We calculate the distance to the site's neighbours and change in volume per atom of 14 point defects in crystals that contain germanium with LDA, using VASP, and collect the results in the table below.

| crystal | crystal structure | defect | mean distance to neighbours (Å) | change in volume (%) |
|---|---|---|---|---|
| NaGe3P3 | Pmc2_1 | Sr-doped, cell of 28 atoms | 3.058 | 1.1 |
| Ge2SeS | R3m | 12.5% Cu | 2.746 | −2.1 |
| SiGe7 | P3m1 | Bi-doped, cell of 32 atoms | 2.699 | 3.4 |
| Ge5Sn3 | P3m1 | 8.33% In | 2.617 | −0.3 |
| SiGe4 | C2/m | 25% As | 2.497 | 2.1 |
| Ge | P6_3/mmc | 6.25% Al, +2.4% biaxial strain in the (0001) plane | 2.479 | 0.2 |
| Si3Ge5 | P-43m | 16.7% Ga | 2.398 | 0.6 |
| SiGe9 | R3m | 11.1% P | 2.363 | −0.9 |
| Si2Ge2SnC | P3m1 | Al-doped, cell of 24 atoms | 2.136 | −2.3 |
| Mg2SiGeN4 | Pc | O-doped, cell of 32 atoms | 2.025 | 1.2 |
| MgGeN2 | Pna2_1 | O-doped, cell of 32 atoms | 2.003 | 1.3 |
| SiGeO4 | I4_1md | Sn-doped, cell of 36 atoms | 1.983 | 2.7 |
| SiGe5N8 | I-4 | 12.5% O | 1.926 | 2.8 |
| Si5GeN8 | Pm | O-doped, cell of 42 atoms | 1.793 | 0.6 |

Bi-doped SiGe7 has the largest change in volume per atom in the table, 3.4 %, and Al-doped Si2Ge2SnC has the smallest, −2.3 %. If you sort by change in volume per atom, the distances to the site's neighbours come out with no clear pattern.